### Table of lattice parameter a and Fermi velocity for crystals of space group R-3m that contain antimony

This table holds calculated lattice parameter a and Fermi velocity for 10 crystals of space group R-3m that contain antimony. The method is PBE, and the program is VASP.

| crystal | a (Å) | mean Fermi velocity (×10⁵ m/s) |
|---|---|---|
| HgSbO2 | 3.41 | 2.53 |
| AuSbO2 | 3.65 | 3.51 |
| HgSbS2 | 4.02 | 6.16 |
| AgSbTe2 | 4.36 | 6.26 |
| HgSbSe2 | 4.19 | 6.65 |
| In2SbN | 3.41 | 6.90 |
| In2SbP | 4.00 | 7.84 |
| In2SbAs | 4.13 | 7.97 |
| GaInSb2 | 4.19 | 8.66 |
| AlSb | 3.27 | 12.92 |

The Fermi velocity ranges from 2.53 ×10⁵ m/s for HgSbO2 up to 12.92 ×10⁵ m/s for AlSb. In this table the Fermi velocity and the lattice parameter a show no clear relation. Split the table: 3 crystals contain mercury. Their mean Fermi velocity is 5.11 ×10⁵ m/s, against 7.72 ×10⁵ m/s for the rest. In2SbN 6.90 ×10⁵ m/s, In2SbP 7.84 ×10⁵ m/s, In2SbAs 7.97 ×10⁵ m/s. Going down the group, the Fermi velocity rises at each step.